# Crystals of space group I2_12_12_1: lattice parameter a and lattice parameter b

A table of 10 crystals of space group I2_12_12_1 is given below, with the lattice parameter a and lattice parameter b of each. These quantities were computed with PET-MAD-S 1.6, and UPET was used for the calculations.

| crystal | a (Å) | b (Å) |
|---|---|---|
| MgSiSbAs | 6.090 | 6.2160 |
| ScAlGa2P4 | 5.562 | 5.5989 |
| InAgPBr | 6.237 | 6.3627 |
| LiGaAsCl | 5.866 | 5.9582 |
| GaAgSeS | 5.765 | 5.9878 |
| BeGeAsP | 5.285 | 5.3073 |
| AlGaSbAs | 5.923 | 5.9247 |
| InAg5AuSn | 6.002 | 5.9977 |
| ZnSiSbAs | 5.792 | 5.8660 |
| CdSiSbAs | 6.068 | 6.1978 |

The lattice parameter b ranges from 5.3073 Å for BeGeAsP to 6.3627 Å for InAgPBr. As a rule, crystals with a larger lattice parameter a are seen to have a larger lattice parameter b as well, although there are exceptions.

Not all crystals follow the trend, as AlGaSbAs and GaAgSeS show. The lattice parameter a is larger for AlGaSbAs (5.923 Å versus 5.765 Å), but the lattice parameter b of AlGaSbAs, 5.9247 Å, is smaller than that of GaAgSeS, 5.9878 Å. If only the 3 crystals that contain phosphorus are considered, a mean lattice parameter b of 5.7563 Å is obtained, compared with 6.0212 Å for the remaining crystals.